**Mean nearest-neighbour distance, maximum zone-centre phonon frequency without LO shift and minimum optical phonon frequency for a set of crystals of space group P4/mmm**

Values of mean nearest-neighbour distance, maximum zone-centre phonon frequency without LO shift and minimum optical phonon frequency were computed with CHGNet 0.3.0 in the chgnet package for 7 crystals of space group P4/mmm. They are listed below.

```
crystal    mean nearest-neighbour distance (Å)  max. phonon at Γ, no LO shift (cm⁻¹)  min. optical phonon at Γ (cm⁻¹)
Sr2TiCoO6                                2.097                                   604                          -209.44
Sr2TiMnO6                                2.100                                   592                           -58.44
Ca2NbMnO6                                2.105                                   621                          -130.47
La2YAlO6                                 2.118                                   830                          -267.56
FeRuBi2O6                                2.141                                   665                          -259.91
La2ScFeO6                                2.158                                   802                          -264.10
Ba2HfTiO6                                2.196                                   706                          -310.12
```

The mean nearest-neighbour distance ranges from 2.097 Å for Sr2TiCoO6 to 2.196 Å for Ba2HfTiO6. The minimum optical phonon frequency and the mean nearest-neighbour distance tend to change in opposite directions: crystals with a higher minimum optical phonon frequency mostly have a smaller mean nearest-neighbour distance. Sr2TiMnO6 has a higher minimum optical phonon frequency than Sr2TiCoO6 (-58.44 cm⁻¹ against -209.44 cm⁻¹), but its mean nearest-neighbour distance is larger (2.100 Å against 2.097 Å).

The table reports imaginary phonon frequencies as negative values. Any such value means that the structure is unstable in its present form. It should be kept in mind that these calculations do not establish whether each crystal can be made, and some are known only on paper.